## Point defects in crystals that contain germanium: substitution energy, change in volume per atom and distance to the site's neighbours

The table lists substitution energy, change in volume per atom and distance to the site's neighbours for 13 point defects in crystals that contain germanium, all computed with SevenNet-l3i5 in SevenNet 0.13.0.

| crystal | crystal structure | defect | substitution energy (eV) | change in volume (%) | mean distance to neighbours (Å) |
|---|---|---|---|---|---|
| SiGe | P3m1 | Sb-doped, cell of 24 atoms | 0.716 | 1.70 | 2.576 |
| SiGeO4 | C2 | F-doped, cell of 36 atoms | 1.320 | 1.59 | 1.781 |
| Si3Ge | P3m1 | Sb-doped, cell of 36 atoms | 0.731 | 1.56 | 2.619 |
| ZrHfGe2O8 | P422 | Y-doped, cell of 48 atoms | 0.822 | 1.30 | 2.346 |
| GeN2 | Pa-3 | F-doped, cell of 24 atoms | -2.130 | 1.20 | 2.074 |
| Si11Ge5 | Pm | Sb-doped, cell of 32 atoms | 0.813 | 1.16 | 2.606 |
| Si2GeSn | P3m1 | Bi-doped, cell of 36 atoms | 0.673 | 0.95 | 2.703 |
| Ge3N4 | P31c | V-doped, cell of 28 atoms | -0.818 | 0.83 | 1.869 |
| Si5GeSnC5 | P3m1 | Al-doped, cell of 48 atoms | 0.331 | 0.72 | 2.037 |
| Si5Ge2 | R3m | Ga-doped, cell of 42 atoms | 0.161 | 0.68 | 2.443 |
| SiGe2 | P3m1 | Al-doped, +4.5% biaxial strain in the (0001) plane, cell of 24 atoms | -0.089 | 0.51 | 2.535 |
| Si6Ge5C | P3m1 | V-doped, cell of 36 atoms | 2.165 | -0.04 | 2.397 |
| Si7Ge | Amm2 | As-doped, cell of 32 atoms | 0.442 | -0.05 | 2.458 |

- Here the substitution energy and the distance to the site's neighbours look unrelated.
- At 2.703 Å, the distance to the site's neighbours of Bi-doped Si2GeSn is the largest here. The distance to the site's neighbours of F-doped SiGeO4, 1.781 Å, is the smallest.
- Mean distance to the site's neighbours: 2.416 Å for the 10 crystals that contain silicon, 2.096 Å for the others.

All defects are in the neutral state, with energies referenced to the pure elements as the source and sink of atoms.